Worked example: surface energy and mean nearest-neighbour distance of films that contain chlorine

Consider the following 9 films that contain chlorine. Their surface energy and mean nearest-neighbour distance were calculated using UPET 0.3.1 at the PET-MAD-S 1.6+D3(BJ) level, and the results are given in the table.

\begin{tabular}{lrrrr}
\hline
crystal & crystal structure & film & surface energy (J/m²) & mean nearest-neighbour distance (Å) \\
\hline
NaLi2Sc3N3Cl3(010) & Cm & 10.0 Å & 1.43 & 2.1687 \\
CuAgBrCl(11-20) & P3m1 & 6.0 Å & 0.17 & 2.3695 \\
Cd2PCl(11-20) & P3m1 & 8.6 Å & 0.35 & 2.4901 \\
BaSrCl2F2(110) & Imma & 4.3 Å & 0.45 & 2.5890 \\
AgCl(001) & rock salt & 5.6 Å & 0.32 & 2.6673 \\
CsGeBr2Cl(010) & Cm & 16.0 Å & 0.17 & 2.6989 \\
CaCl2(110) & fluorite & 9.4 Å & 0.43 & 2.7634 \\
KCl(110) & rock salt & 9.0 Å & 0.39 & 3.0447 \\
RbK2Cl3(110) & I4/mmm & 9.5 Å & 0.21 & 3.1227 \\
\hline
\end{tabular}

Knowing the mean nearest-neighbour distance of a crystal in this table tells us little about its surface energy.